The table that follows gathers 10 crystals that contain indium together with their minimum direct gap and volume per atom. The values are not measured but calculated, with PBEsol as implemented in VASP 6.6.1.

```
crystal            minimum direct gap (eV)  volume per atom (Å³)
Ca3In2As4 (Pnnm)                       0.2                 25.12
Ga5InAs6 (R3)                          0.2                 23.54
GaInAsP (P3m1)                         0.3                 24.02
InAgS2 (R3m)                           0.6                 21.36
Al3InSbP3 (Pmm2)                       0.9                 23.64
LiInAsCl (R3m)                         0.9                 25.87
Sc2AlIn2N5 (Imm2)                      1.5                 11.25
Sr2VInO6 (Fm-3m)                       1.7                 12.56
ScAlIn2O6 (P-6m2)                      2.4                 11.88
LuAl2InO6 (Cm)                         3.2                 11.99
```

The mean minimum direct gap is 2.4 eV for the 3 crystals that contain oxygen and 0.7 eV for all the others. A larger volume per atom goes, in most cases, with a smaller minimum direct gap. I note an exception in LiInAsCl and Ga5InAs6. Although LiInAsCl has a larger volume per atom (25.87 Å³) than Ga5InAs6 (23.54 Å³), its minimum direct gap of 0.9 eV is larger than the 0.2 eV found for Ga5InAs6.